Density and mean nearest-neighbour distance across crystals of space group P2/m

This table covers 11 crystals of space group P2/m. It shows density and mean nearest-neighbour distance. These were computed with PET-MAD-S 1.6, using UPET 0.3.1. Unlike the other columns, the mean atomic mass is not computed. The formula gives it.

| crystal | density (g/cm³) | mean nearest-neighbour distance (Å) | mean atomic mass (u) |
|---|---|---|---|
| Mg2AlIn | 3.791 | 3.0175 | 47.60 |
| Cd4SiGeO8 | 7.231 | 1.9751 | 48.45 |
| Hf2TiNbN4 | 10.514 | 2.2030 | 69.22 |
| La4S3O3 | 5.307 | 2.5664 | 69.98 |
| Ta2NbWS8 | 6.511 | 2.4175 | 74.59 |
| KSc2AgTe4 | 5.206 | 2.9901 | 93.41 |
| NbMo5 | 9.845 | 2.7205 | 95.44 |
| WMo7 | 11.204 | 2.7355 | 106.94 |
| SrCaCd4Bi4 | 7.353 | 3.0339 | 141.33 |
| TaNbW2 | 15.779 | 2.7818 | 160.38 |
| TaNbRe2 | 16.645 | 2.7405 | 161.57 |

TaNbRe2 has the highest density, at 16.645 g/cm³. Mg2AlIn has the lowest, at 3.791 g/cm³. Density and mean atomic mass tend to go together. Where the density is higher, the mean atomic mass is usually higher too. Cd4SiGeO8 and KSc2AgTe4 are one exception. The density of Cd4SiGeO8 is higher (7.231 g/cm³ against 5.206 g/cm³). But its mean atomic mass is lower (48.45 u against 93.41 u). Density is mean atomic mass divided by volume per atom. KSc2AgTe4 has the heavier atoms, but also the larger volume per atom: 29.8 Å³ against 11.1 Å³ for Cd4SiGeO8. The volume wins, and KSc2AgTe4 is less dense.